This table gives calculated volume per atom, density and band gap of 13 crystals that contain oxygen. The calculations were done with PBEsol in the unnamed plane-wave code.

| crystal | volume per atom (Å³) | density (g/cm³) | band gap (eV) |
|---|---|---|---|
| SnSiO4 (P-42_1m) | 9.89 | 5.9 | 2.022 |
| Ti2NbVO8 (Immm) | 10.55 | 4.8 | 0.000 |
| ZrHfO4 (R-3m) | 10.76 | 8.6 | 3.430 |
| AlGaIn2O6 (P-6m2) | 11.23 | 6.2 | 1.805 |
| LuZr2AlO7 (Imma) | 11.86 | 6.3 | 1.026 |
| CaCu2O3 (Pmmn) | 12.10 | 4.9 | 0.000 |
| CaSc2NbO6 (R32) | 12.12 | 4.4 | 0.000 |
| Ca2TiPbO6 (I4/m) | 12.43 | 5.8 | 1.659 |
| MgZn5Cd2O8 (P3m1) | 12.77 | 5.7 | 0.000 |
| Zr2HfTiO8 (C222) | 13.39 | 5.5 | 3.034 |
| GeSnO4 (Pc) | 16.85 | 4.2 | 2.590 |
| Zn3CdS3O (Amm2) | 19.22 | 4.5 | 0.268 |
| Ca3SiO (Imma) | 20.23 | 2.7 | 0.000 |

- In general, the volume per atom decreases as the density increases, though not in every case.
- The trend does not always hold. Ca2TiPbO6 has a higher density than Ti2NbVO8 (5.8 g/cm³ against 4.8 g/cm³), yet its volume per atom is larger: 12.43 Å³ compared with 10.55 Å³.
- Density is mean atomic mass over volume per atom. For Ca2TiPbO6, the mean atomic mass is 43 u, against 31 u for Ti2NbVO8. This is why Ca2TiPbO6 is the denser of the two, even though its atoms take up more room.
- The 3 crystals that contain zirconium have a mean density of 6.8 g/cm³, the others one of 4.9 g/cm³.
- No crystal in the table exceeds the density of ZrHfO4, 8.6 g/cm³, and none falls below that of Ca3SiO, 2.7 g/cm³.